For 9 crystals of space group Pm that contain carbon, the lattice parameter a, band gap and formation energy were calculated with rVV10 using the unnamed code, and the values are given below.

| crystal | a (Å) | band gap (eV) | formation energy (eV/atom) |
|---|---|---|---|
| Si6GeSn2PbC6 | 5.3951 | 0.00 | 0.30 |
| NbW2CN2 | 5.1577 | 0.00 | -0.40 |
| Ta2NbCN2 | 5.2614 | 0.00 | -0.89 |
| NbV2CN2 | 5.0511 | 0.00 | -0.75 |
| Zr2NbCN2 | 5.3477 | 0.00 | -0.97 |
| Au2C2SN2O | 3.4395 | 1.55 | 0.05 |
| Cu2C2SN2O | 3.6720 | 1.86 | -0.10 |
| Ag2C2SN2O | 3.6244 | 1.88 | -0.04 |
| Na2C2SN2O | 3.7818 | 3.49 | -0.72 |

The largest lattice parameter a in the table is found for Si6GeSn2PbC6 (5.3951 Å), the smallest for Au2C2SN2O (3.4395 Å). Crystals with a larger lattice parameter a tend to have a smaller band gap. This tendency is not followed by Na2C2SN2O and Au2C2SN2O. Although Na2C2SN2O has the larger lattice parameter a (3.7818 Å, compared with 3.4395 Å for Au2C2SN2O), its band gap of 3.49 eV is larger than the 1.55 eV of Au2C2SN2O.